Calculations with PBEsol in VASP supplied the density of states near the Fermi level and volume per atom of the 12 crystals that contain silver shown in the table.

```json
[
  {"crystal": "Cu2AgPt (C2/m)", "DOS within 0.2 eV of the Fermi level (states/eV per atom)": 0.37, "volume per atom (Å³)": 13.83},
  {"crystal": "Sc2V2NiAg (P4/mmm)", "DOS within 0.2 eV of the Fermi level (states/eV per atom)": 1.04, "volume per atom (Å³)": 15.91},
  {"crystal": "Ag2Pd (C2/m)", "DOS within 0.2 eV of the Fermi level (states/eV per atom)": 0.32, "volume per atom (Å³)": 15.82},
  {"crystal": "Ag5AuSn2 (Amm2)", "DOS within 0.2 eV of the Fermi level (states/eV per atom)": 0.27, "volume per atom (Å³)": 18.21},
  {"crystal": "Co2Ag (I4/mmm)", "DOS within 0.2 eV of the Fermi level (states/eV per atom)": 0.81, "volume per atom (Å³)": 12.58},
  {"crystal": "Sr2AgPtAs2 (P-6m2)", "DOS within 0.2 eV of the Fermi level (states/eV per atom)": 0.35, "volume per atom (Å³)": 23.70},
  {"crystal": "In3AgSe2N2 (P-4m2)", "DOS within 0.2 eV of the Fermi level (states/eV per atom)": 0.18, "volume per atom (Å³)": 20.59},
  {"crystal": "AgMo3 (Pm-3n)", "DOS within 0.2 eV of the Fermi level (states/eV per atom)": 0.78, "volume per atom (Å³)": 15.50},
  {"crystal": "CdAg7 (Cmmm)", "DOS within 0.2 eV of the Fermi level (states/eV per atom)": 0.27, "volume per atom (Å³)": 16.98},
  {"crystal": "CuAgPdSn (Pmmm)", "DOS within 0.2 eV of the Fermi level (states/eV per atom)": 0.37, "volume per atom (Å³)": 15.86},
  {"crystal": "AgPd2Bi (Heusler)", "DOS within 0.2 eV of the Fermi level (states/eV per atom)": 0.37, "volume per atom (Å³)": 17.65},
  {"crystal": "CoCu3Ag (Imm2)", "DOS within 0.2 eV of the Fermi level (states/eV per atom)": 0.86, "volume per atom (Å³)": 12.29}
]
```

On the whole, the density of states near the Fermi level falls as the volume per atom rises, though the trend admits exceptions. Sc2V2NiAg has a larger volume per atom than Cu2AgPt (15.91 Å³ against 13.83 Å³), yet its density of states near the Fermi level is higher, at 1.04 states/eV per atom against 0.37 states/eV per atom. Likewise, AgPd2Bi and Ag2Pd do not follow the pattern. With 17.65 Å³, AgPd2Bi has the larger volume per atom of the two, compared with 15.82 Å³ for Ag2Pd, yet the density of states near the Fermi level of AgPd2Bi (0.37 states/eV per atom) is higher than that of Ag2Pd (0.32 states/eV per atom).